Calculated minimum direct gap and effective electron mass of crystals that contain sodium

The data cover 16 crystals that contain sodium. Their minimum direct gap and effective electron mass were computed in GPAW at the LDA level. The crystal structures had been relaxed with PBEsol before these calculations. The mean atomic mass follows directly from the formula of each crystal.

```
crystal	mean atomic mass (u)	minimum direct gap (eV)	electron mass (mₑ)
NaReO4 (I4_1/amd)	45.53	3.9	3.0
NaTaO3 (R-3)	50.39	4.7	1.9
NaTi2BiO6 (I-42m)	42.37	2.2	0.9
CsRbNaYCl6 (F-43m)	54.30	4.9	0.8
Na3LiS4 (P-3m1)	25.52	1.2	0.6
RbNaMg2F6 (P4/mmm)	27.11	6.7	0.5
Na2PtH4 (I4/mmm)	35.01	2.0	0.5
NaCaSb (P4/nmm)	61.61	1.3	0.4
Na2SnO3 (Cmcm)	35.45	2.0	0.4
Na6CdBr8 (Fm-3m)	59.31	3.2	0.4
NaS (P-62m)	27.52	1.6	0.3
NaBiO3 (R-3)	55.99	1.3	0.3
Na4HgP2 (R-3m)	50.64	1.0	0.2
Na2ZnSe2 (Ibam)	53.86	1.7	0.2
Na2CdSe2 (Ibam)	63.27	1.1	0.2
NaAlCd2Te4 (I-42m)	98.15	1.0	0.1
```

The effective electron mass and the minimum direct gap tend to rise together. Where the effective electron mass is larger, the minimum direct gap is mostly larger too. Against the trend, the minimum direct gap of Na3LiS4 is smaller than that of Na2SnO3, at 1.2 eV against 2.0 eV. This holds although the effective electron mass of Na3LiS4 is larger, at 0.6 mₑ against 0.4 mₑ.